For 17 point defects in crystals that contain sulfur we compute the change in volume per atom and distance to the site's neighbours with SevenNet-0+D3(BJ), using SevenNet, and collect the results in the table below.

```
crystal      crystal structure                                                                defect  change in volume (%)  mean distance to neighbours (Å)
Bi3Te2S                  P-3m1                                                                25% Se                −2.133                             3.08
SnS2                 CdI2 type                                            Br-doped, cell of 27 atoms                 2.849                             2.83
HfSn2S6                   C2/m                                            Br-doped, cell of 27 atoms                 1.582                             2.82
TiSnSeS3                  P3m1                                            Te-doped, cell of 24 atoms                 1.713                             2.78
SbSI                      Pnma                                            Sn-doped, cell of 24 atoms                −0.133                             2.75
Cd6Se5S                     Cm                                                                20% Cl                 0.270                             2.74
ZrHf3Se5S3                  Cm                                            Br-doped, cell of 24 atoms                 0.441                             2.73
Mo4Te3Se2S3               P3m1                                            Sb-doped, cell of 36 atoms                −0.150                             2.71
Sb4Se3S3                    Pm                                             P-doped, cell of 40 atoms                −0.329                             2.63
CdS                   wurtzite                    5.56% As, −0.8% biaxial strain in the (0001) plane                 0.534                             2.58
W3MoSe4S4                   Cm                                                                25% Cl                −1.025                             2.52
Ga2SeS                     R3m                                                                25% Cd                 5.673                             2.51
Al2CdS4                 spinel                                                              12.5% As                 2.186                             2.48
Al4Se3S                   P3m1                                                              11.1% As                 0.687                             2.39
WMoSe2S2                 P-6m2                                                                25% Fe                 0.421                             2.35
Zn2CdHgS4                 P3m1                                            Ga-doped, cell of 32 atoms                 0.458                             2.35
MoS2                  P6_3/mmc  Fe-doped, +2.4% biaxial strain in the (0001) plane, cell of 24 atoms                 1.545                             2.34
```

The change in volume per atom does not follow the distance to the site's neighbours in any evident way here. For W3MoSe4S4 with 25% Cl the distance to the site's neighbours is 2.52 Å, for Ga2SeS with 25% Cd it is 2.51 Å, almost the same. The change in volume per atom, in contrast, differs clearly: −1.025 % and 5.673 %. For the change in volume per atom, Ga2SeS with 25% Cd marks the upper end of the table at 5.673 %, and Bi3Te2S with 25% Se marks the lower end at −2.133 %.